Using the unnamed code at the LDA level, we calculated the distance to the site's neighbours and change in volume per atom of 9 point defects in crystals that contain indium. The results are tabulated below.

| crystal | crystal structure | defect | mean distance to neighbours (Å) | change in volume (%) |
|---|---|---|---|---|
| In | fcc | Ga-doped, cell of 27 atoms | 3.209 | -1.02 |
| In2Au | antifluorite | Hg-doped, cell of 24 atoms | 2.887 | 1.65 |
| Ga3InSb4 | R3m | Hg-doped, cell of 32 atoms | 2.713 | 0.75 |
| GaIn3SbP3 | R3m | Cd-doped, cell of 32 atoms | 2.570 | 0.96 |
| GaInAs2 | P3m1 | Zn-doped, cell of 32 atoms | 2.397 | -2.09 |
| In2AsP | P3m1 | Si-doped, cell of 36 atoms | 2.395 | -0.91 |
| YIn3N4 | Pm-3m | C-doped, cell of 32 atoms | 2.345 | 0.55 |
| Sc2InN3 | P-3m1 | Zn-doped, +3% biaxial strain in the (0001) plane, cell of 24 atoms | 2.304 | -1.27 |
| InGaZnO4 | R3m | Hg-doped, cell of 28 atoms | 2.117 | 3.37 |

The largest change in volume per atom in the table belongs to Hg-doped InGaZnO4, at 3.37 %, and the smallest to Zn-doped GaInAs2, at -2.09 %. In this table, the distance to the site's neighbours and the change in volume per atom show no clear relationship.